Calculated minimum direct gap, ionisation energy and electron affinity for films that contain silicon

Here are minimum direct gap, ionisation energy and electron affinity for 13 films that contain silicon. All values come from PBEsol calculations run in GPAW.

```
crystal          crystal structure             film  minimum direct gap (eV)  ionisation energy (eV)  electron affinity (eV)
ZrSiGe2O8(100)                Cmmm            9.3 Å                    0.959                    6.93                   5.969
SiO2(100)                   C222_1           13.0 Å                    2.124                    6.97                   4.848
Zn2SiO4(110)                 I-42d            5.0 Å                    2.796                    7.64                   4.842
Cd2SiSnP4(100)                 I-4            8.6 Å                    0.962                    5.07                   4.189
SiSn(100)                     Pmma  4.2 Å, H-capped                    0.286                    4.14                   3.859
CaAl2Si2(11-20)              P-3m1            4.1 Å                    0.879                    4.41                   3.703
Si3GeSn2(100)                I-4m2  4.1 Å, H-capped                    1.362                    4.86                   3.495
Si3Sn(11-20)                   R3m  6.0 Å, H-capped                    1.373                    4.79                   3.415
MgSiO3(100)                   C2/m           18.5 Å                    4.655                    7.75                   3.253
SrCaSi(010)                   Pnma            9.8 Å                    0.351                    2.90                   2.582
Ca4SiGe(101)                P4/mmm           16.4 Å                    0.613                    2.85                   2.293
Mg2SiO4(010)                  Pbam           13.2 Å                    3.707                    5.88                   2.173
Li2CdSiO4(100)                C2/m            9.6 Å                    2.410                    2.87                   0.646
```

The minimum direct gap runs from 0.286 eV for SiSn(100) up to 4.655 eV for MgSiO3(100). On the whole, crystals with a larger minimum direct gap also have a higher ionisation energy, though not every pair follows this. Li2CdSiO4(100) and ZrSiGe2O8(100) don't fit this. The minimum direct gap of Li2CdSiO4(100) is larger (2.410 eV vs. 0.959 eV), but its ionisation energy of 2.87 eV is lower than the 6.93 eV of ZrSiGe2O8(100).